The values in the table are not measured but calculated: mean nearest-neighbour distance, effective hole mass and minimum direct gap for 14 crystals of space group Pnma, obtained with rVV10 in the unnamed code. The mean atomic mass is not a result of the calculations. It follows directly from the chemical formula.

```
crystal   mean nearest-neighbour distance (Å)  hole mass (mₑ)  mean atomic mass (u)  minimum direct gap (eV)
Te2C                                     1.93           0.539                    89                     0.71
H4CN2O                                   1.09           3.623                     8                     4.89
BiBrO                                    2.51           1.226                   102                     2.75
H4CSN2                                   1.15           1.211                    10                     3.16
TeH4CN2                                  1.20           1.642                    21                     2.43
BiTeBr                                   3.07           2.308                   139                     1.15
H4SeCN2                                  1.17           1.076                    15                     2.76
H9C14I                                   1.18           2.939                    13                     2.45
CO2                                      1.17           3.663                    15                     6.36
Se2C                                     1.72           1.029                    57                     1.92
CS2                                      1.56           1.521                    25                     2.79
SeC2S2N2                                 1.48           2.270                    28                     2.03
MoTeSe                                   2.63           1.287                   101                     0.94
Sn2S3                                    2.61           0.811                    67                     0.56
```

Here the mean nearest-neighbour distance and the minimum direct gap tend to move in opposite directions. Check BiBrO and SeC2S2N2 for yourself. BiBrO has the larger mean nearest-neighbour distance (2.51 Å, against 1.48 Å for SeC2S2N2), yet its minimum direct gap (2.75 eV) is larger than that of SeC2S2N2 (2.03 eV). H9C14I and CO2 have nearly the same mean nearest-neighbour distance (1.18 Å and 1.17 Å), but clearly different minimum direct gaps (2.45 eV and 6.36 eV).